For this exercise I calculated the volume per atom and density of 7 crystals of space group Pm-3m with BLYP, running VASP 6.6.1, and collected the results in the table below. The mean atomic mass column is taken from the formula, not from the calculations.

```
crystal  mean atomic mass (u)  volume per atom (Å³)  density (g/cm³)
Zn                      65.38                 20.43              5.3
Cr                      52.00                 13.27              6.5
Cs                     132.91                147.23              1.5
B                       10.81                  6.92              2.6
Mn                      54.94                 12.40              7.4
Bi                     208.98                 37.92              9.2
As                      74.92                 22.06              5.6
```

Crystals with a higher mean atomic mass mostly have a larger volume per atom as well. Among the exceptions I count Mn and Cr. Here the crystal with the higher mean atomic mass, Mn (54.94 u against 52.00 u), has the smaller volume per atom (12.40 Å³ against 13.27 Å³). The largest volume per atom in the table belongs to Cs (147.23 Å³), the smallest to B (6.92 Å³).